The distance to the site's neighbours and change in volume per atom of point defects in crystals that contain cadmium, as calculated

The following table holds calculated values of the distance to the site's neighbours and change in volume per atom for 14 point defects in crystals that contain cadmium. The calculations were done with PBEsol in Quantum ESPRESSO 7.5.

```
crystal	crystal structure	defect	mean distance to neighbours (Å)	change in volume (%)
CdTe	I-4m2	In-doped, +0.75% biaxial strain in the (001) plane, cell of 32 atoms	2.913	0.993
Cd6SeS5	P3m1	20% As	2.643	1.577
Al8CdCu3	Cmmm	Ag-doped, cell of 24 atoms	2.597	1.931
Zn2CdO3	Cm	25% Mn	1.989	1.288
Zn3Cd2O5	I-4m2	16.7% In	2.083	3.804
Cd2TeS	P3m1	5.56% Al	2.535	-0.229
CdSeO3	Pnma	12.5% Sb	1.942	0.450
Li2CdPd	Heusler	25% In	2.690	-0.027
CsCdF3	cubic perovskite	Hg-doped, cell of 35 atoms	2.296	1.034
MgZnCd2O4	Pm	In-doped, cell of 32 atoms	2.074	2.110
CdHgS2	R3m	Ga-doped, cell of 28 atoms	2.322	-0.449
Cd5Te4Se	R3m	Mn-doped, cell of 30 atoms	2.615	-1.015
CdGeN2	P3m1	5.56% C	1.835	0.225
CdHg4Te5	I-4m2	25% In	2.872	3.013
```

Within this table, the distance to the site's neighbours gives no clear indication of the change in volume per atom.